For 8 crystals of space group P4/mmm we calculated the density of states near the Fermi level, volume per atom and Fermi velocity with OFR2 in VASP, and the table collects the results. We didn't compute the mean atomic mass. It is set by the formula of each crystal.

| crystal | DOS within 0.2 eV of the Fermi level (states/eV per atom) | mean atomic mass (u) | volume per atom (Å³) | mean Fermi velocity (×10⁵ m/s) |
|---|---|---|---|---|
| PdPt | 1.84 | 151 | 14.824 | 3.319 |
| InAuPd2 | 0.19 | 131 | 16.320 | 6.213 |
| CuPt | 1.00 | 129 | 13.328 | 3.748 |
| Zr2TiIn | 0.95 | 86 | 20.915 | 2.853 |
| Zr2TiZn | 1.16 | 74 | 19.108 | 2.569 |
| Zr2TiAl | 1.06 | 64 | 19.544 | 3.239 |
| FeNi | 0.59 | 57 | 10.826 | 5.037 |
| Ga2PN | 0.42 | 46 | 13.251 | 5.365 |

The Fermi velocity spans from 2.569 ×10⁵ m/s for Zr2TiZn up to 6.213 ×10⁵ m/s for InAuPd2. Roughly speaking, the crystals with the higher density of states near the Fermi level are the ones with the lower Fermi velocity, though there are exceptions. One pair that breaks the pattern is PdPt and Zr2TiIn. The density of states near the Fermi level of PdPt is 1.84 states/eV per atom and that of Zr2TiIn is 0.95 states/eV per atom, yet the Fermi velocity of PdPt, 3.319 ×10⁵ m/s, is higher than the 2.853 ×10⁵ m/s of Zr2TiIn.